### Crystals of space group R3m that contain arsenic, with calculated mean nearest-neighbour distance, band gap and lattice parameter c

The table below lists the mean nearest-neighbour distance, band gap and lattice parameter c of 6 crystals of space group R3m that contain arsenic, all calculated with PW91 in GPAW.

| crystal | mean nearest-neighbour distance (Å) | band gap (eV) | c (Å) |
|---|---|---|---|
| In2AsP | 2.6020 | 0.000 | 21.00 |
| AlGaSbAs | 2.5444 | 0.268 | 20.74 |
| GaAlAs2 | 2.4840 | 0.662 | 19.89 |
| Ga2AsP | 2.4236 | 0.650 | 19.57 |
| Al2AsP | 2.4093 | 1.426 | 19.46 |
| AlBAs2 | 2.1979 | 0.451 | 18.72 |

The ranking by mean nearest-neighbour distance and the ranking by lattice parameter c coincide without exception. Replacing one element by the next one down its group raises the lattice parameter c at each step: Al2AsP 19.46 Å, Ga2AsP 19.57 Å, In2AsP 21.00 Å.